For 8 crystals that contain cadmium, I computed the band gap, formation energy and volume per atom with VASP at the PBEsol level, and the results are collected in the following table. The mean atomic mass is fixed by the formula of each crystal and is therefore not a calculated result.

| crystal | band gap (eV) | mean atomic mass (u) | formation energy (eV/atom) | volume per atom (Å³) |
|---|---|---|---|---|
| LaGaCd (P-6m2) | 0.00 | 107.01 | −0.49 | 24.406 |
| CdCu4O5 (Cm) | 0.00 | 44.66 | −0.56 | 11.815 |
| ZnCd5SeS5 (P2) | 1.00 | 72.23 | −0.63 | 24.298 |
| MgCd6O7 (C2/m) | 0.00 | 57.91 | −1.30 | 12.547 |
| Ca2CdNiO6 (P4/mmm) | 0.00 | 34.73 | −1.33 | 12.277 |
| Mg2Cd3O5 (R3m) | 0.30 | 46.58 | −1.65 | 14.450 |
| MgZrCdGeO6 (R3) | 3.06 | 39.66 | −2.36 | 11.155 |
| HfCdSi2O7 (C2) | 3.65 | 41.73 | −2.80 | 12.204 |

LaGaCd has the largest volume per atom in the table, at 24.406 Å³, while MgZrCdGeO6 has the smallest, at 11.155 Å³. A larger volume per atom usually goes together with a higher mean atomic mass in this table. Ca2CdNiO6 does not fit this tendency: its volume per atom is larger than that of CdCu4O5 (12.277 Å³ against 11.815 Å³), yet its mean atomic mass is lower (34.73 u against 44.66 u). LaGaCd and ZnCd5SeS5 are almost alike in volume per atom, at 24.406 Å³ and 24.298 Å³, while their mean atomic mass differs clearly, being 107.01 u for LaGaCd and 72.23 u for ZnCd5SeS5.

PBEsol usually gives band gaps that are smaller than measured.